**Lattice parameter a, estimated Vickers hardness, bulk modulus and longitudinal speed of sound in a set of crystals with the zinc-blende structure**

The table below lists the lattice parameter a, estimated Vickers hardness, bulk modulus and longitudinal speed of sound of 9 crystals with the zinc-blende structure, as calculated with MACE-MPA-0+D3(BJ) in MACE 0.3.16.

```
crystal  a (Å)  estimated Vickers hardness (GPa)  bulk modulus (GPa)  longitudinal speed of sound (km/s)
AlN       4.38                                18               210.6                               10.66
BSb       5.27                                 9               140.1                                5.98
AlP       5.44                                 7               101.8                                8.18
GaP       5.45                                 6                82.9                                5.72
GaAs      5.67                                 6                73.8                                4.83
AlAs      5.67                                 5                91.2                                6.10
GaSb      6.12                                 4                54.3                                3.99
AlSb      6.14                                 4                61.8                                4.73
InSb      6.53                                 3                44.9                                3.45
```

The estimated Vickers hardness ranges from 3 GPa for InSb to 18 GPa for AlN. On the whole, the crystals with the higher estimated Vickers hardness are those with the smaller lattice parameter a. Consider the series AlN 18 GPa, AlP 7 GPa, AlAs 5 GPa, AlSb 4 GPa. Only one element differs from step to step, each time the next one down its group, and the estimated Vickers hardness becomes smaller at each step.